Calculated formation energy, density of states near the Fermi level and volume per atom of 13 crystals that contain lanthanum. Method PBEsol, program VASP. Unlike the other columns, mean atomic mass follows directly from the formula.

<table>
<tr><th>crystal</th><th>structure</th><th>mean atomic mass (u)</th><th>formation energy (eV/atom)</th><th>DOS within 0.2 eV of the Fermi level (states/eV per atom)</th><th>volume per atom (Å³)</th></tr>
<tr><td>La2AgSi3Ge3</td><td>Amm2</td><td>76.4</td><td>−0.381</td><td>0.269</td><td>20.968</td></tr>
<tr><td>La2TiCoS6</td><td>Fm-3m</td><td>57.7</td><td>−1.423</td><td>0.274</td><td>18.859</td></tr>
<tr><td>La2Be3Sb4</td><td>P-6m2</td><td>88.0</td><td>−0.243</td><td>0.292</td><td>28.631</td></tr>
<tr><td>SrLaFe2O6</td><td>P4/mmm</td><td>43.4</td><td>−2.356</td><td>0.311</td><td>11.018</td></tr>
<tr><td>Li2LaAl3</td><td>P6/mmm</td><td>39.0</td><td>−0.294</td><td>0.394</td><td>19.007</td></tr>
<tr><td>LaZnSb2</td><td>P4/nmm</td><td>112.0</td><td>−0.671</td><td>0.408</td><td>25.149</td></tr>
<tr><td>LaRe2SiC</td><td>Cmcm</td><td>110.3</td><td>−0.423</td><td>0.476</td><td>16.161</td></tr>
<tr><td>La2MnCoO6</td><td>R-3</td><td>48.8</td><td>−2.580</td><td>0.548</td><td>11.290</td></tr>
<tr><td>BaLaCd4</td><td>F-43m</td><td>121.0</td><td>−0.287</td><td>0.687</td><td>26.767</td></tr>
<tr><td>LaNi2Si</td><td>R-3m</td><td>71.1</td><td>−0.687</td><td>0.712</td><td>16.923</td></tr>
<tr><td>La2CdRh2</td><td>P4/mbm</td><td>119.2</td><td>−0.585</td><td>0.720</td><td>22.387</td></tr>
<tr><td>LaGa2Co</td><td>Cmcm</td><td>84.3</td><td>−0.507</td><td>0.963</td><td>18.983</td></tr>
<tr><td>La6InCdC2</td><td>P4/mmm</td><td>108.5</td><td>−0.233</td><td>1.009</td><td>27.505</td></tr>
</table>

La6InCdC2 has the highest formation energy (−0.233 eV/atom), and La2MnCoO6 has the lowest formation energy (−2.580 eV/atom). Where formation energy is higher, volume per atom is mostly larger as well. Li2LaAl3 and LaZnSb2 go against this. Li2LaAl3 has the higher formation energy (−0.294 eV/atom against −0.671 eV/atom) but a smaller volume per atom (19.007 Å³ against 25.149 Å³). Likewise, LaRe2SiC has a higher formation energy than La2TiCoS6 (−0.423 eV/atom against −1.423 eV/atom) but a smaller volume per atom (16.161 Å³ against 18.859 Å³). Mean formation energy: −1.503 eV/atom for the 3 crystals that contain cobalt, −0.616 eV/atom for the rest.